### Crystals that contain phosphorus: band gap, effective electron mass and effective hole mass

Listed here are 6 crystals that contain phosphorus together with their band gap, effective electron mass and effective hole mass. The values come from PBE+D3 calculations run in PySCF 2.15.1. All geometries had been relaxed with PBEsol prior to the calculations reported here. The mean atomic mass comes from the formula of each crystal rather than from the calculations.

| crystal | structure | mean atomic mass (u) | band gap (eV) | electron mass (mₑ) | hole mass (mₑ) |
|---|---|---|---|---|---|
| InP | wurtzite | 73 | 0.710 | 0.058 | 0.16 |
| GaIn3P4 | P-43m | 67 | 0.820 | 0.065 | 0.15 |
| GaB3P4 | P-43m | 28 | 0.425 | 0.238 | 0.25 |
| Ga3BP4 | P-43m | 43 | 1.167 | 0.285 | 0.31 |
| Au6AsPS6 | R3 | 106 | 1.391 | 0.354 | 0.96 |
| Al2Ga3InP6 | P3m1 | 47 | 1.159 | 0.389 | 0.32 |

- Among these crystals, Al2Ga3InP6 has the largest effective electron mass (0.389 mₑ) and InP the smallest (0.058 mₑ).
- As a rule, the effective electron mass is larger where the effective hole mass is larger, though the trend is not strict.
- One exception is InP. Its effective hole mass of 0.16 mₑ is larger than the 0.15 mₑ of GaIn3P4, but its effective electron mass, 0.058 mₑ, is smaller than that of GaIn3P4, 0.065 mₑ.